Single layers: minimum direct gap, effective electron mass and effective hole mass

Below are 9 single layers. Their minimum direct gap, effective electron mass and effective hole mass come from calculations with r2SCAN+rVV10 in VASP. The structures used here come from an earlier relaxation with r2SCAN+D3(BJ).

| crystal | minimum direct gap (eV) | electron mass (mₑ) | hole mass (mₑ) |
|---|---|---|---|
| LuBiS2O | 1.0 | 0.127 | 0.09 |
| BiSb5Te7Se2 | 1.0 | 0.130 | 0.40 |
| GaIn3Te4 | 1.8 | 0.209 | 3.15 |
| Ga4SeS3 | 2.9 | 0.239 | 3.95 |
| InS | 2.4 | 0.253 | 4.04 |
| MgZnI4 | 2.8 | 0.391 | 0.52 |
| AgSbP2Se6 | 1.8 | 0.522 | 0.99 |
| PtSn2S6 | 2.2 | 0.746 | 0.50 |
| SbPO4 | 5.1 | 2.147 | 1.34 |

Of all the crystals, SbPO4 has the largest effective electron mass (2.147 mₑ). LuBiS2O has the smallest effective electron mass (0.127 mₑ). Crystals with a larger effective electron mass mostly have a larger minimum direct gap as well. This is a trend, not a strict rule. The trend does not hold for AgSbP2Se6 and Ga4SeS3. AgSbP2Se6 has an effective electron mass of 0.522 mₑ and Ga4SeS3 one of 0.239 mₑ. Still, the minimum direct gap of AgSbP2Se6 is smaller: 1.8 eV against 2.9 eV. We split the table into two groups. The 3 crystals that contain antimony have a mean effective electron mass of 0.933 mₑ. The others average 0.328 mₑ.